**Crystals of three elements and their elastic constant C44, transverse speed of sound and maximum zone-centre phonon frequency without LO shift**

The table contains 13 crystals of three elements. For each crystal it shows the elastic constant C44, transverse speed of sound and maximum zone-centre phonon frequency without LO shift, calculated with SevenNet-0 in SevenNet.

```json
[
  {"crystal": "CrFeO3", "structure": "R3c", "C44 (GPa)": 70, "transverse speed of sound (km/s)": 3.6, "max. phonon at Γ, no LO shift (cm⁻¹)": 577.63},
  {"crystal": "Si3PbC4", "structure": "R3m", "C44 (GPa)": 31, "transverse speed of sound (km/s)": 3.3, "max. phonon at Γ, no LO shift (cm⁻¹)": 965.21},
  {"crystal": "ZrWC2", "structure": "P-6m2", "C44 (GPa)": 80, "transverse speed of sound (km/s)": 3.0, "max. phonon at Γ, no LO shift (cm⁻¹)": 615.89},
  {"crystal": "TaNbN", "structure": "P3m1", "C44 (GPa)": 68, "transverse speed of sound (km/s)": 2.6, "max. phonon at Γ, no LO shift (cm⁻¹)": 466.40},
  {"crystal": "Al3Sb2As", "structure": "P3m1", "C44 (GPa)": 19, "transverse speed of sound (km/s)": 2.3, "max. phonon at Γ, no LO shift (cm⁻¹)": 310.74},
  {"crystal": "Ga7Sb2P5", "structure": "R3m", "C44 (GPa)": 20, "transverse speed of sound (km/s)": 2.2, "max. phonon at Γ, no LO shift (cm⁻¹)": 340.27},
  {"crystal": "Ni3RuSi4", "structure": "R3", "C44 (GPa)": 34, "transverse speed of sound (km/s)": 2.2, "max. phonon at Γ, no LO shift (cm⁻¹)": 340.22},
  {"crystal": "KBiO2", "structure": "R-3m", "C44 (GPa)": 24, "transverse speed of sound (km/s)": 2.2, "max. phonon at Γ, no LO shift (cm⁻¹)": 394.00},
  {"crystal": "TaNbW4", "structure": "F-43m", "C44 (GPa)": 70, "transverse speed of sound (km/s)": 1.9, "max. phonon at Γ, no LO shift (cm⁻¹)": 223.47},
  {"crystal": "Ba3InO", "structure": "Pm-3m", "C44 (GPa)": 15, "transverse speed of sound (km/s)": 1.7, "max. phonon at Γ, no LO shift (cm⁻¹)": 179.23},
  {"crystal": "TaInO2", "structure": "P-6m2", "C44 (GPa)": 2, "transverse speed of sound (km/s)": 1.6, "max. phonon at Γ, no LO shift (cm⁻¹)": 607.95},
  {"crystal": "La4BiSb", "structure": "I4mm", "C44 (GPa)": 14, "transverse speed of sound (km/s)": 1.4, "max. phonon at Γ, no LO shift (cm⁻¹)": 106.65},
  {"crystal": "InCu2Sb", "structure": "P-6m2", "C44 (GPa)": 19, "transverse speed of sound (km/s)": 1.4, "max. phonon at Γ, no LO shift (cm⁻¹)": 206.10}
]
```

Averaged over the 3 crystals that contain indium, the transverse speed of sound is 1.6 km/s. Averaged over the rest, it is 2.5 km/s. As a rule of thumb for this table, the higher the transverse speed of sound, the higher the maximum zone-centre phonon frequency without LO shift. Not every pair of crystals follows it. Al3Sb2As and TaInO2 do not follow this tendency. Al3Sb2As has the higher transverse speed of sound (2.3 km/s against 1.6 km/s), but its maximum zone-centre phonon frequency without LO shift is lower (310.74 cm⁻¹ against 607.95 cm⁻¹).